For 21 crystals of space group P-3m1, the formation energy, elastic constant C11 and elastic constant C13 were calculated with PBEsol using VASP 6.6.1, and the results are collected below.

| crystal | formation energy (eV/atom) | C11 (GPa) | C13 (GPa) |
|---|---|---|---|
| Cd3P2 | 0.04 | 97.76 | 46.26 |
| Nb2Mo | -0.08 | 296.17 | 192.20 |
| Ti3Ni2 | -0.13 | 187.01 | 114.22 |
| HfMoC2 | -0.15 | 479.73 | 178.98 |
| Ge2PbTe3 | -0.17 | 100.22 | 37.02 |
| AlIn2N3 | -0.26 | 365.89 | 96.99 |
| Ge3SeS2 | -0.26 | 135.61 | 47.18 |
| CaPb2Sb2 | -0.28 | 47.25 | 28.16 |
| Y3Mg2In | -0.29 | 109.19 | 16.35 |
| Zn3TeSe2 | -0.32 | 118.23 | 51.61 |
| SrAl2H2 | -0.33 | 126.71 | 22.24 |
| Al3NiCu2 | -0.37 | 259.23 | 71.54 |
| CdPb2SeS2 | -0.52 | 93.34 | 50.91 |
| BaCd2Sb2 | -0.53 | 78.16 | 25.70 |
| SrAg2Se2 | -0.86 | 91.98 | 39.48 |
| NaLi2LaP2 | -0.93 | 124.99 | 26.21 |
| CaMg2As2 | -0.94 | 107.60 | 27.34 |
| Bi2O3 | -1.23 | 192.20 | 98.23 |
| Y3Sc2InN6 | -1.58 | 355.86 | 94.60 |
| Rb2BaMgP2O8 | -2.62 | 157.16 | 23.77 |
| YScAl2O6 | -3.35 | 292.15 | 151.61 |

In most cases, the higher the elastic constant C13, the higher the elastic constant C11. The trend does not hold for CdPb2SeS2 and Rb2BaMgP2O8, among others: CdPb2SeS2 has the higher elastic constant C13 of the two (50.91 GPa against 23.77 GPa) but a lower elastic constant C11 (93.34 GPa against 157.16 GPa). The 3 crystals that contain lead have a mean elastic constant C11 of 80.27 GPa, the others one of 198.65 GPa. For AlIn2N3 and Bi2O3, the elastic constant C13 is almost the same, 96.99 GPa and 98.23 GPa, whereas the elastic constant C11 is clearly different, 365.89 GPa and 192.20 GPa. The elastic constant C11 is highest for HfMoC2, at 479.73 GPa, and lowest for CaPb2Sb2, at 47.25 GPa.